Calculated formation energy, elastic constant C33 and elastic constant C11 for crystals of space group I4_1/amd

This table collects calculated formation energy, elastic constant C33 and elastic constant C11 for 9 crystals of space group I4_1/amd. The method throughout is SevenNet-0, and the program is SevenNet.

| crystal | formation energy (eV/atom) | C33 (GPa) | C11 (GPa) |
|---|---|---|---|
| TiO2 | −3.0918 | 192 | 295 |
| ZrSiS4 | −0.9278 | 188 | 95 |
| HfSiO4 | −3.2281 | 451 | 387 |
| BSbO4 | −1.7319 | 503 | 370 |
| HfNbO4 | −2.8751 | 409 | 396 |
| CaZnO2 | −2.1490 | 272 | 166 |
| ZrSiO4 | −3.1190 | 435 | 368 |
| LuAsS4 | −0.7466 | 141 | 53 |
| HfO2 | −3.5859 | 215 | 325 |

The elastic constant C11 and the elastic constant C33 tend to go together here. Where the elastic constant C11 is higher, the elastic constant C33 is mostly higher as well. Compare HfNbO4 with BSbO4: the elastic constant C11 of HfNbO4 is higher (396 GPa against 370 GPa), while its elastic constant C33 is lower (409 GPa against 503 GPa). This runs against the tendency. The highest elastic constant C33 in the table belongs to BSbO4 (503 GPa). The lowest elastic constant C33 belongs to LuAsS4 (141 GPa).